This exercise uses 11 crystals of three elements. Their degree of spin polarisation near the Fermi level and net spin moment per atom come from calculations with RPBE in VASP 6.6.1. Before these calculations, the structures had been relaxed with PBE. The mean atomic mass was worked out from the formula. It is not a result of the calculations.

| crystal | structure | degree of spin polarisation (%) | mean atomic mass (u) | net moment per atom (μB) |
|---|---|---|---|---|
| SrVO3 | cubic perovskite | 18 | 37.3 | 0.08 |
| LaNiO3 | R-3c | 28 | 49.1 | 0.11 |
| TiRuO4 | Cmmm | 41 | 35.5 | 0.24 |
| LaCoO3 | R-3c | 70 | 49.2 | 0.26 |
| InCoCu | P3m1 | 56 | 79.1 | 0.39 |
| MnGaGe | P4/nmm | 10 | 65.8 | 0.71 |
| NaFeSn | P6_3/mmc | 71 | 65.8 | 0.90 |
| MnPdAs | P-62m | 20 | 78.8 | 1.29 |
| Co4PdPt | R-3m | 66 | 89.5 | 1.37 |
| Mn3FeSb4 | P2/m | 24 | 88.5 | 1.41 |
| Mn4PdPt | R-3m | 60 | 86.9 | 2.85 |

NaFeSn has the highest degree of spin polarisation near the Fermi level in the table, 71 %. The lowest degree of spin polarisation near the Fermi level belongs to MnGaGe, with 10 %. Compare the net spin moment per atom with the degree of spin polarisation near the Fermi level. No clear pattern appears. Now group the crystals. Those that contain cobalt number 3. Their degree of spin polarisation near the Fermi level averages 64 %, against 34 % for the others.